## Comparison of mean nearest-neighbour distance and density across crystals of space group P4/mmm that contain rhodium

The values of mean nearest-neighbour distance and density shown here for 10 crystals of space group P4/mmm that contain rhodium come from PET-OMat-S calculations carried out in UPET. The column for mean atomic mass is derived from the formula alone and is not a calculated result.

```
crystal     mean atomic mass (u)  mean nearest-neighbour distance (Å)  density (g/cm³)
Al10Ni3Rh2                 43.45                                 2.49              4.5
Fe2NiRh                    68.32                                 2.52              9.1
MnCrCoRh                   67.19                                 2.54              8.7
Al2Rh                      52.29                                 2.55              5.1
TiAlRh2                    70.17                                 2.65              8.1
Co2Pt3Rh                  134.34                                 2.65             16.1
RhIr                      147.56                                 2.72             17.2
AgRh                      105.39                                 2.74             11.0
SmIn5Rh                   118.20                                 2.92              8.2
LaIn5Rh                   116.56                                 2.96              7.8
```

Broadly speaking, crystals whose mean atomic mass is higher mostly have a higher density too. Comparing LaIn5Rh and Fe2NiRh shows an exception. The mean atomic mass is higher for LaIn5Rh (116.56 u) than for Fe2NiRh (68.32 u). The density, however, is lower for LaIn5Rh (7.8 g/cm³) than for Fe2NiRh (9.1 g/cm³).

LaIn5Rh has heavier atoms than Fe2NiRh but is less dense. The reason is the volume per atom, which is 24.7 Å³ for LaIn5Rh and 12.5 Å³ for Fe2NiRh. In this set, Al10Ni3Rh2 has the lowest density, at 4.5 g/cm³, and RhIr the highest density, at 17.2 g/cm³.